## Computed mean nearest-neighbour distance and net spin moment per atom in crystals that contain arsenic

We calculated the mean nearest-neighbour distance and net spin moment per atom of 10 crystals that contain arsenic with PBEsol in VASP and give the results in the table. The mean atomic mass is read off the formula, so it does not depend on the calculations. Calculations of this kind do not show whether all of these crystals can be made. Some of them exist only on paper.

| crystal | structure | mean nearest-neighbour distance (Å) | net moment per atom (μB) | mean atomic mass (u) |
|---|---|---|---|---|
| Mn2CuAsSe4 | Cm | 2.4045 | 0.0 | 70.5 |
| Mn3GaFe3As | P-4m2 | 2.5359 | 1.5 | 59.6 |
| Cs4VGaAs4 | I222 | 2.8198 | 0.0 | 95.2 |
| Zn2CuAs2O8 | P-1 | 1.7657 | 0.1 | 36.3 |
| Mn2Zn2SbAs | P4mm | 2.5676 | 0.0 | 72.9 |
| AlFeAs2Se6 | R3m | 2.4137 | 0.3 | 70.6 |
| Fe4PbAs | P4mm | 2.4600 | 1.5 | 84.3 |
| Na2Mn2BiAs | P4mm | 2.7601 | 1.2 | 73.3 |
| Cr3FeAs4 | P2/m | 2.4411 | 1.0 | 63.9 |
| Gd2AsO2 | I4/mmm | 2.4508 | 2.8 | 84.3 |

Compare Mn2Zn2SbAs and Na2Mn2BiAs. Their mean atomic masses nearly match (72.9 u against 73.3 u), while their net spin moments per atom are clearly apart (0.0 μB against 1.2 μB). In this table the mean atomic mass and the net spin moment per atom show no clear relation.